Computed band gaps of crystals of space group P-43m

I ran PBE calculations in FLEUR MaX-R8.1 for 9 crystals of space group P-43m, and the table gives their band gaps. For the structures, I used the result of a relaxation with PBEsol done before these runs. I did not calculate the mean atomic mass. It comes directly from the chemical formula.

```
crystal   band gap (eV)  mean atomic mass (u)
CdHg3Te4           0.00                 153.1
TaCu3Te4           1.08                 110.2
Zn3CdTe4           1.11                 102.4
TaCu3Se4           1.59                  85.9
Cd3HgS4            0.72                  83.3
Ga3AlAs4           0.74                  67.0
TaCu3S4            1.92                  62.5
GaAl3As4           1.13                  56.3
Na3LiBr4           4.32                  49.4
```

The mean atomic mass and the band gap tend to move in opposite directions in this set. Against this trend, TaCu3Te4 has a band gap of 1.08 eV, which is larger than the 0.72 eV of Cd3HgS4, although its mean atomic mass of 110.2 u is higher than the 83.3 u of Cd3HgS4. I split the table into the 3 crystals that contain cadmium and the others. The mean band gap is 0.61 eV in the first group and 1.80 eV in the second.